### Distance to the site's neighbours and change in volume per atom of antimony-doped crystals

Below are the distance to the site's neighbours and change in volume per atom for 13 antimony-doped crystals. I computed every value with PET-OMat-S in UPET.

```json
[
  {"crystal": "RuTe2", "crystal structure": "Pa-3", "defect": "Sb-doped, cell of 24 atoms", "mean distance to neighbours (Å)": 2.980, "change in volume (%)": 5.691},
  {"crystal": "HfS2", "crystal structure": "I4_1/amd", "defect": "Sb-doped, cell of 24 atoms", "mean distance to neighbours (Å)": 2.933, "change in volume (%)": 1.511},
  {"crystal": "Cd3Te2Se", "crystal structure": "Imm2", "defect": "Sb-doped, cell of 30 atoms", "mean distance to neighbours (Å)": 2.770, "change in volume (%)": 1.393},
  {"crystal": "Mg2SeS", "crystal structure": "P-4m2", "defect": "Sb-doped, cell of 32 atoms", "mean distance to neighbours (Å)": 2.749, "change in volume (%)": 2.037},
  {"crystal": "Pt2Ge", "crystal structure": "P-62m", "defect": "Sb-doped, cell of 27 atoms", "mean distance to neighbours (Å)": 2.720, "change in volume (%)": 2.227},
  {"crystal": "Si2Ge3Sn", "crystal structure": "I-4m2", "defect": "Sb-doped, cell of 30 atoms", "mean distance to neighbours (Å)": 2.668, "change in volume (%)": 0.340},
  {"crystal": "SiGe", "crystal structure": "Imm2", "defect": "Sb-doped, +1.2% biaxial strain in the (110) plane, cell of 32 atoms", "mean distance to neighbours (Å)": 2.597, "change in volume (%)": 0.768},
  {"crystal": "Si6Ge5C", "crystal structure": "P3m1", "defect": "Sb-doped, cell of 36 atoms", "mean distance to neighbours (Å)": 2.569, "change in volume (%)": 1.578},
  {"crystal": "InAlN2", "crystal structure": "Cm", "defect": "Sb-doped, cell of 36 atoms", "mean distance to neighbours (Å)": 2.484, "change in volume (%)": 6.208},
  {"crystal": "MgF2", "crystal structure": "P4_2/mnm", "defect": "Sb-doped, cell of 24 atoms", "mean distance to neighbours (Å)": 2.334, "change in volume (%)": 8.017},
  {"crystal": "Ta5NbN6", "crystal structure": "Pm", "defect": "Sb-doped, cell of 24 atoms", "mean distance to neighbours (Å)": 2.229, "change in volume (%)": 1.757},
  {"crystal": "NbSiC2", "crystal structure": "P6_3mc", "defect": "Sb-doped, cell of 32 atoms", "mean distance to neighbours (Å)": 2.170, "change in volume (%)": 0.760},
  {"crystal": "SiC", "crystal structure": "zinc blende", "defect": "Sb-doped, cell of 54 atoms", "mean distance to neighbours (Å)": 2.075, "change in volume (%)": 1.585}
]
```

The change in volume per atom does not follow the distance to the site's neighbours in any obvious way here. Taking only the 5 crystals that contain silicon, I get a mean change in volume per atom of 1.006 %. The others give 3.605 %.